### Computed density of states near the Fermi level, work function and maximum atomic spin moment, films with (010) faces that contain nickel

Calculations with PBEsol in VASP gave the density of states near the Fermi level, work function and maximum atomic spin moment shown below for 15 films with (010) faces that contain nickel.

```
crystal          crystal structure   film  DOS within 0.2 eV of the Fermi level (states/eV per atom)  work function (eV)  max. spin moment of an atom (μB)
TiAl6Ni(010)                  C2/m  3.9 Å                                                       0.72               4.335                             0.731
CoNiB(010)                    Ima2  7.4 Å                                                       0.98               4.428                             1.304
Fe2Ni(010)                    Immm  5.1 Å                                                       1.18               4.618                             2.850
Mn2CoNiP2(010)              P2_1/m  5.1 Å                                                       0.72               4.661                             3.131
Fe3CoNiPd(010)                  Cm  3.6 Å                                                       1.21               4.730                             2.972
Fe3NiSi2(010)                 Amm2  3.9 Å                                                       0.66               4.731                             2.092
FeCoNi(010)                   Imm2  8.8 Å                                                       1.19               4.748                             2.833
Fe3NiPdPt(010)                Amm2  7.4 Å                                                       0.92               4.810                             3.029
Fe2Co2NiPt(010)               Amm2  3.6 Å                                                       1.39               4.858                             2.901
CoNiRu(010)                   Pmm2  5.3 Å                                                       1.61               4.892                             1.535
Fe3Ni(010)                    Cmmm  3.9 Å                                                       1.22               4.916                             2.689
Fe4Ni(010)                    Fmmm  5.9 Å                                                       0.97               4.970                             2.728
CoNiPt(010)                   Imm2  5.4 Å                                                       1.39               5.027                             1.917
Ni2Pd(010)                    Immm  8.8 Å                                                       1.68               5.049                             0.820
NiCuRu(010)                   Imm2  7.2 Å                                                       1.36               5.091                             0.662
```

NiCuRu(010) has the largest work function in the table, 5.091 eV, and TiAl6Ni(010) the smallest, 4.335 eV. As a rule, the density of states near the Fermi level is higher for the crystals whose work function is larger. The tendency does not hold for Fe3NiSi2(010) and CoNiB(010). Although Fe3NiSi2(010) has the larger work function, 4.731 eV against 4.428 eV, its density of states near the Fermi level of 0.66 states/eV per atom is lower than the 0.98 states/eV per atom of CoNiB(010). The work function of Fe3CoNiPd(010), 4.730 eV, is close to that of Fe3NiSi2(010), 4.731 eV. Their densities of states near the Fermi level differ clearly: 1.21 states/eV per atom against 0.66 states/eV per atom.